The following defect formation energy and gap between filled and empty levels of 7 point defects in crystals that contain indium come from calculations I ran in SIESTA with PBEsol.

| crystal | crystal structure | defect | defect formation energy (eV) | gap between filled and empty levels (eV) |
|---|---|---|---|---|
| Al2InSb3 | I-4m2 | In vacancy, cell of 29 atoms | 2.2 | 0.00 |
| YSc2InN4 | I-4m2 | Y-on-Sc antisite (site 1 of 2), cell of 32 atoms | 0.6 | 0.64 |
| GaIn3N4 | P3m1 | In-on-Ga antisite, cell of 32 atoms | 0.8 | 0.04 |
| ScAlInN3 | P3m1 | N vacancy (next to 3 Al and 3 In), cell of 23 atoms | 3.0 | 0.00 |
| ScAlIn2N4 | Cmmm | N vacancy (next to 1 Al, 4 In and 1 Sc), cell of 31 atoms | 2.6 | 0.00 |
| Al2GaInO6 | R3 | In-on-Ga antisite, cell of 40 atoms | 1.1 | 2.96 |
| YSc3InN5 | R3m | Y-on-Sc antisite (site 2 of 3), cell of 30 atoms | 0.7 | 0.41 |

Crystals with a larger gap between filled and empty levels mostly have a lower defect formation energy. The In-on-Ga antisite in Al2GaInO6 goes against this. Its gap between filled and empty levels is larger than that of the Y-on-Sc antisite in YSc3InN5 (2.96 eV against 0.41 eV), yet its defect formation energy is higher (1.1 eV against 0.7 eV).